**Calculated Debye temperature and formation energy of crystals of four elements**

The table below gives the Debye temperature and formation energy of 12 crystals of four elements, calculated with MACE-MPA-0+D3(BJ) in MACE 0.3.16. The calculations do not establish that all of these crystals can be made. Some of them have so far been described only on paper.

```
crystal              elastic Debye temperature (K)  formation energy (eV/atom)
Y2ScAlO6 (P-6m2)                            552.89                     -3.6006
Ba3Hf2TiO9 (P-3m1)                          500.54                     -3.5158
Sc3Zn2GaO8 (R-3m)                           573.35                     -2.8137
ZrSi3Ge2O12 (P1)                            360.80                     -2.6284
Ba2SeSO6 (Pm)                               299.02                     -2.2929
Mg3ZnGe2O8 (P-3m1)                          487.54                     -2.2842
Sr6GeSnO2 (Pmma)                            321.68                     -1.6108
Bi4Se3SCl4 (Pm)                             142.32                     -0.8154
Ti4Ni4Si3Ge (P-43m)                         497.76                     -0.7239
Zn3Cd2HgS6 (P3m1)                           233.01                     -0.6621
Ga5InAs5P (Cm)                              293.48                     -0.2947
AlGaInAs3 (P3m1)                            271.13                     -0.2838
```

At 573.35 K, the Debye temperature of Sc3Zn2GaO8 is the highest in the table. That of Bi4Se3SCl4, at 142.32 K, is the lowest. The Debye temperature and the formation energy tend to move in opposite directions: crystals with a higher Debye temperature mostly show a lower formation energy. For Ti4Ni4Si3Ge and Ba2SeSO6 the tendency is reversed. The Debye temperature is 497.76 K for Ti4Ni4Si3Ge and 299.02 K for Ba2SeSO6, while the formation energy is -0.7239 eV/atom and -2.2929 eV/atom, so that the formation energy of Ti4Ni4Si3Ge is higher despite its higher Debye temperature. The mean Debye temperature is 224.78 K for the 3 crystals that contain sulfur, against 428.80 K for the rest.